Here we collect 13 crystals that contain ruthenium and their density, elastic constant C12, elastic constant C44 and Debye temperature. Every value was calculated with PET-OMat-S, using UPET.

```json
[
  {"crystal": "ZrRu3C (Pm-3m)", "density (g/cm³)": 9.86, "C12 (GPa)": 136, "C44 (GPa)": 158.79, "elastic Debye temperature (K)": 560},
  {"crystal": "AlNiRhRu (F-43m)", "density (g/cm³)": 9.18, "C12 (GPa)": 179, "C44 (GPa)": 140.70, "elastic Debye temperature (K)": 424},
  {"crystal": "TiCuRu2 (P4/mmm)", "density (g/cm³)": 9.51, "C12 (GPa)": 105, "C44 (GPa)": 128.60, "elastic Debye temperature (K)": 413},
  {"crystal": "Al2CoRu (Heusler)", "density (g/cm³)": 7.02, "C12 (GPa)": 123, "C44 (GPa)": 118.98, "elastic Debye temperature (K)": 555},
  {"crystal": "MnGaPtRu (F-43m)", "density (g/cm³)": 12.31, "C12 (GPa)": 152, "C44 (GPa)": 107.05, "elastic Debye temperature (K)": 349},
  {"crystal": "Al3Ni2Ru (P4/mmm)", "density (g/cm³)": 6.58, "C12 (GPa)": 133, "C44 (GPa)": 106.04, "elastic Debye temperature (K)": 527},
  {"crystal": "TaFeRu2 (Heusler)", "density (g/cm³)": 12.38, "C12 (GPa)": 182, "C44 (GPa)": 105.04, "elastic Debye temperature (K)": 363},
  {"crystal": "Co3Ni3Ru (R3m)", "density (g/cm³)": 9.45, "C12 (GPa)": 129, "C44 (GPa)": 90.47, "elastic Debye temperature (K)": 486},
  {"crystal": "Co2RuSi6 (I4/mmm)", "density (g/cm³)": 5.24, "C12 (GPa)": 103, "C44 (GPa)": 81.17, "elastic Debye temperature (K)": 464},
  {"crystal": "TaRu3Si2 (P4/mmm)", "density (g/cm³)": 10.92, "C12 (GPa)": 141, "C44 (GPa)": 75.58, "elastic Debye temperature (K)": 404},
  {"crystal": "AlAgPtRu (F-43m)", "density (g/cm³)": 11.81, "C12 (GPa)": 163, "C44 (GPa)": 74.75, "elastic Debye temperature (K)": 264},
  {"crystal": "Nb2Co3Ru (P6_3/mmc)", "density (g/cm³)": 9.59, "C12 (GPa)": 138, "C44 (GPa)": 69.70, "elastic Debye temperature (K)": 422},
  {"crystal": "ZrRu (CsCl type)", "density (g/cm³)": 9.13, "C12 (GPa)": 99, "C44 (GPa)": 60.93, "elastic Debye temperature (K)": 382}
]
```

TaFeRu2 comes out with the highest density, at 12.38 g/cm³, while Co2RuSi6 has the lowest density, at 5.24 g/cm³. On the whole, the density and the elastic constant C12 go up together: a higher density tends to come with a higher elastic constant C12.

ZrRu3C and AlNiRhRu go the other way. Although the density of ZrRu3C (9.86 g/cm³) is higher than that of AlNiRhRu (9.18 g/cm³), the elastic constant C12 of ZrRu3C (136 GPa) is lower than that of AlNiRhRu (179 GPa). TiCuRu2 and Al3Ni2Ru also go against the trend: the density of TiCuRu2 is higher (9.51 g/cm³ against 6.58 g/cm³), yet its elastic constant C12 is lower (105 GPa against 133 GPa). Compare AlNiRhRu and ZrRu. Their densities are close, 9.18 g/cm³ and 9.13 g/cm³, while their elastic constants C12 are clearly apart, 179 GPa and 99 GPa. Crystals that contain cobalt (4 of them) have a mean density of 7.82 g/cm³, compared with 10.19 g/cm³ for the others.